## Band gaps for crystals that contain caesium

Calculated values (LDA+SOC, GPAW) of the band gaps are listed for 6 crystals that contain caesium. The geometries used here come from a relaxation with r2SCAN. No calculation is needed for the mean atomic mass, which follows from the formula.

| crystal | structure | band gap (eV) | mean atomic mass (u) |
|---|---|---|---|
| CsAg2IBrCl | Amm2 | 1.792 | 98.5 |
| Cs2PtBr6 | Fm-3m | 1.155 | 104.5 |
| CsAg2BrCl2 | Cmcm | 1.909 | 83.2 |
| CsKGe2I6 | R3m | 0.828 | 107.9 |
| CsGeI3 | R3m | 0.780 | 117.2 |
| Cs2PtI6 | Fm-3m | 0.309 | 135.8 |

The band gap is largest for CsAg2BrCl2 (1.909 eV) and smallest for Cs2PtI6 (0.309 eV). Ranking by band gap gives the reverse sequence of ranking by mean atomic mass, with no exceptions.